Longitudinal speed of sound and transverse speed of sound of crystals that contain silicon: calculated values

The following table covers 9 crystals that contain silicon. The longitudinal speed of sound and transverse speed of sound given there were calculated in UPET with PET-OMat-S. The calculations do not establish that all of these crystals can be made. Some of them have so far been described only on paper.

| crystal | structure | longitudinal speed of sound (km/s) | transverse speed of sound (km/s) |
|---|---|---|---|
| ZrTiSi2 | Pmmm | 5.7 | 2.634 |
| LaYRe4Si2C2 | Amm2 | 5.2 | 2.512 |
| YAl2SiGe | P3m1 | 5.6 | 3.210 |
| Cr2Co2SiGe | P-6m2 | 6.2 | 3.095 |
| CoIrRuSi6 | P3m1 | 5.8 | 2.515 |
| Zr3Si3N8 | R3 | 7.3 | 3.975 |
| NiSi | Pnma | 6.5 | 3.243 |
| Si9Pb | R3m | 6.2 | 3.596 |
| Ni3RuSi4 | Pm | 6.8 | 3.727 |

In the table, Zr3Si3N8 has the highest longitudinal speed of sound and LaYRe4Si2C2 the lowest longitudinal speed of sound, with values of 7.3 km/s and 5.2 km/s respectively. Crystals with a higher longitudinal speed of sound tend, on the whole, to have a higher transverse speed of sound as well. An exception can be seen in CoIrRuSi6, whose longitudinal speed of sound (5.8 km/s) is higher than that of YAl2SiGe (5.6 km/s), while its transverse speed of sound (2.515 km/s) is lower than that of YAl2SiGe (3.210 km/s).